## Computed lattice parameter a and minimum optical phonon frequency across crystals of space group R3m that contain phosphorus

For 9 crystals of space group R3m that contain phosphorus, we calculated lattice parameter a and minimum optical phonon frequency with PBE+D4, using CP2K. The results are given in the following table.

| crystal | a (Å) | min. optical phonon at Γ (cm⁻¹) |
|---|---|---|
| AlGaSbP | 4.08 | 60 |
| Hg2PBr | 4.34 | 16 |
| GaBP2 | 3.51 | 183 |
| AlTlP2 | 4.05 | 61 |
| InTlP2 | 4.23 | 41 |
| Al2AsP | 3.93 | 88 |
| GaTlP2 | 4.06 | 46 |
| TlAuP2 | 4.06 | 28 |
| In5As4P | 4.30 | 28 |

Of all entries, Hg2PBr shows the lowest minimum optical phonon frequency, 16 cm⁻¹, and GaBP2 the highest, 183 cm⁻¹. There is a general tendency for the minimum optical phonon frequency to be lower in crystals whose lattice parameter a is larger. An exception is found in AlGaSbP and TlAuP2. The lattice parameter a is 4.08 Å for AlGaSbP and 4.06 Å for TlAuP2, so AlGaSbP has the larger lattice parameter a, while its minimum optical phonon frequency, 60 cm⁻¹, is higher than that of TlAuP2, 28 cm⁻¹. The mean minimum optical phonon frequency is 44 cm⁻¹ for the crystals outside the group of 3 that contain gallium, and 96 cm⁻¹ within that group. Each step down the group in the series AlTlP2 61 cm⁻¹, GaTlP2 46 cm⁻¹, InTlP2 41 cm⁻¹ brings a lower value of the minimum optical phonon frequency.